**Computed effective electron mass and minimum direct gap for a set of crystals of two elements**

Calculated values (GLLB-SC, GPAW) of the effective electron mass and minimum direct gap are tabulated for 8 crystals of two elements. Geometries: relaxed earlier with PBEsol. The column of mean atomic mass was obtained from the formula alone.

| crystal | structure | electron mass (mₑ) | minimum direct gap (eV) | mean atomic mass (u) |
|---|---|---|---|---|
| SnO2 | Pbcn | 0.239 | 3.42 | 50.2 |
| Li3Sb | Fm-3m | 0.362 | 3.47 | 35.6 |
| Na2S | antifluorite | 0.376 | 5.70 | 26.0 |
| BN | zinc blende | 0.390 | 11.36 | 12.4 |
| CaC2 | I4/mmm | 0.476 | 3.90 | 21.4 |
| LiCl | rock salt | 0.488 | 10.63 | 21.2 |
| Si3N4 | I-43d | 0.672 | 7.02 | 20.0 |
| TiO2 | Pnma | 5.131 | 5.62 | 26.6 |

The minimum direct gap and the mean atomic mass tend to move in opposite directions. An exception is Na2S: its minimum direct gap is larger than that of CaC2 (5.70 eV against 3.90 eV), yet its mean atomic mass is higher (26.0 u against 21.4 u). The minimum direct gap of BN, 11.36 eV, is the largest minimum direct gap in the table. At the other end stands SnO2 with 3.42 eV.